This table contains minimum direct gap and electron affinity of 6 sheets that contain nitrogen, computed at the rVV10 level with the unnamed plane-wave code.

| crystal | form | minimum direct gap (eV) | electron affinity (eV) |
|---|---|---|---|
| PdN2O6 | single layer | 1.5 | 5.650 |
| AgNO2 | 2 layers | 1.6 | 5.540 |
| Ge2BrN | single layer | 1.3 | 4.534 |
| AlN | single layer | 3.5 | 2.665 |
| FeSn2C6N6 | 2 layers | 3.3 | 1.797 |
| BN | single layer | 4.7 | 1.325 |

Crystals with a larger electron affinity mostly have a smaller minimum direct gap. One exception is given by PdN2O6 and Ge2BrN, with values of electron affinity of 5.650 eV and 4.534 eV and values of minimum direct gap of 1.5 eV and 1.3 eV. Here the crystal with the larger electron affinity, PdN2O6, has the larger minimum direct gap. The largest electron affinity in the table is found for PdN2O6 (5.650 eV), the smallest for BN (1.325 eV).